## Defect formation energy, density of states near the Fermi level and maximum shift of a host atom of point defects in crystals that contain oxygen

Each row gives the defect formation energy, density of states near the Fermi level and maximum shift of a host atom of one of 6 point defects in crystals that contain oxygen, as calculated with PBEsol in VASP.

| crystal | crystal structure | defect | defect formation energy (eV) | DOS within 0.4 eV of the Fermi level (states/eV per atom) | max. shift of a host atom (Å) |
|---|---|---|---|---|---|
| Sr2CaTa3O9 | P4/mmm | Ca-on-Sr antisite, cell of 30 atoms | 0.512 | 0.23 | 0.365 |
| Zr2CO | P4/mmm | Zr vacancy (next to 4 C and 2 O), cell of 31 atoms | 4.526 | 0.33 | 0.069 |
| SrCaCu2O4 | P4/mmm | Ca vacancy, cell of 31 atoms | 7.633 | 0.36 | 0.131 |
| Zr4Al2CO | P-3m1 | Al vacancy, cell of 31 atoms | 2.843 | 0.52 | 0.100 |
| Hf9Re4O3 | P6_3/mmc | Re interstitial, cell of 33 atoms | 1.119 | 0.61 | 0.112 |
| Fe3Co3O8 | R-3m | Co vacancy (6-fold site), cell of 27 atoms | 1.037 | 0.75 | 0.198 |

Of all entries, the Ca-on-Sr antisite in Sr2CaTa3O9 has the largest maximum shift of a host atom, at 0.365 Å, and the Zr vacancy in Zr2CO the smallest, at 0.069 Å. On the whole, as defect formation energy rises, maximum shift of a host atom falls, with some departures. Compare the Ca vacancy in SrCaCu2O4 with the Al vacancy in Zr4Al2CO: defect formation energy 7.633 eV against 2.843 eV, maximum shift of a host atom 0.131 Å against 0.100 Å. The defect formation energy of the Ca vacancy in SrCaCu2O4 is higher, yet its maximum shift of a host atom is larger.

All defects here are neutral. Energies are given for atom exchange with the pure elements.